We used the unnamed code with r2SCAN+D3(BJ) to calculate the minimum optical phonon frequency and density of 6 crystals that contain sulfur. The table shows what came out. We did not need any calculation for the mean atomic mass, because it comes straight from the formula.

| crystal | structure | mean atomic mass (u) | min. optical phonon at Γ (cm⁻¹) | density (g/cm³) |
|---|---|---|---|---|
| H6C14SN2OF2 | P-1 | 11.1 | 48 | 1.68 |
| ZnS | P6_3mc | 48.7 | 43 | 4.20 |
| SnS2 | P6_3mc | 60.9 | 27 | 4.39 |
| Zn3TeS2 | I-4m2 | 64.6 | 62 | 4.88 |
| MoTeS | R3m | 85.2 | 165 | 6.71 |
| As4Te4SeS | P2/m | 92.1 | 15 | 5.88 |

In this table we could not see any clear relation between the density and the minimum optical phonon frequency. Of all the crystals in the table, MoTeS has the highest minimum optical phonon frequency (165 cm⁻¹) and As4Te4SeS the lowest (15 cm⁻¹).